### Films that contain magnesium compared by work function and density of states near the Fermi level

Calculations with PBEsol, run in GPAW 26.7.0, provide the work function and density of states near the Fermi level of the 12 films that contain magnesium in the table below. We use crystal structures that PBE relaxed beforehand.

| crystal | crystal structure | film | work function (eV) | DOS within 0.2 eV of the Fermi level (states/eV per atom) |
|---|---|---|---|---|
| Mg2Zr9Al(111) | – | 8 Å, Mg at the surface | 4.14 | 1.567 |
| MgZr2TiBi2(100) | Immm | 6.3 Å | 3.83 | 0.997 |
| BaSrMg2(010) | – | 8 Å, Ba at the surface | 2.74 | 0.984 |
| CaMg3Cd2(110) | – | 8 Å, Ca at the surface | 2.54 | 0.498 |
| MgIn5(10-10) | – | 10 Å, In at the surface | 4.04 | 0.482 |
| MgAl(10-10) | R-3m | 8.8 Å | 3.83 | 0.423 |
| LiMg2Ag(110) | Heusler | 9.4 Å | 3.93 | 0.421 |
| Mg7Ag2Au3(0001) | – | 13 Å, Ag at the surface | 4.12 | 0.411 |
| Mg5Ge(10-10) | R32 | 9.4 Å | 3.58 | 0.398 |
| MgCd(110) | – | 8 Å, Cd at the surface | 3.91 | 0.377 |
| MgPb(11-20) | R-3m | 7.1 Å | 3.57 | 0.359 |
| Mg2Zn(001) | C2/c | 12.4 Å | 3.87 | 0.358 |

Of all entries, Mg2Zr9Al(111) has the highest density of states near the Fermi level, at 1.567 states/eV per atom, and Mg2Zn(001) the lowest density of states near the Fermi level, at 0.358 states/eV per atom. In this table, the density of states near the Fermi level and the work function show no clear relation.